**Calculated band gap and mean nearest-neighbour distance of films that contain phosphorus**

For 11 films that contain phosphorus, the table gives the band gap and mean nearest-neighbour distance. These are calculated values, obtained with LDA in VASP 6.6.1.

| crystal | crystal structure | film | band gap (eV) | mean nearest-neighbour distance (Å) |
|---|---|---|---|---|
| BP(110) | zinc blende | 4.8 Å | 0.00 | 1.91 |
| Os2P2NCl(010) | Pc | 16.8 Å | 0.00 | 2.06 |
| MnNiP(010) | Pnma | 3.4 Å | 0.00 | 2.22 |
| WP2(010) | Cmc2_1 | 22.2 Å | 0.00 | 2.26 |
| Mo3P2C(10-10) | – | 8 Å, C at the surface | 0.00 | 2.27 |
| Al2Ga2InP5(100) | Imm2 | 3.9 Å | 1.60 | 2.30 |
| Al2AsP(11-20) | P3m1 | 9.8 Å | 1.62 | 2.35 |
| ZnSnP2(110) | I-42d | 5.9 Å | 0.00 | 2.36 |
| Mo3AsP2(10-10) | – | 8 Å, As at the surface | 0.00 | 2.38 |
| WP(100) | Pnma | 8.5 Å | 0.00 | 2.43 |
| Nb2AsP(010) | Imm2 | 8.4 Å | 0.00 | 2.50 |

The largest mean nearest-neighbour distance in the table belongs to Nb2AsP(010), at 2.50 Å. At the other end, BP(110) has the smallest mean nearest-neighbour distance, at 1.91 Å. Knowing the mean nearest-neighbour distance of a crystal here tells you little about its band gap, because the two do not track each other in any clear way. The mean nearest-neighbour distance barely separates Al2AsP(11-20) from ZnSnP2(110), 2.35 Å against 2.36 Å, while the band gap does: 1.62 eV for Al2AsP(11-20) and 0.00 eV for ZnSnP2(110).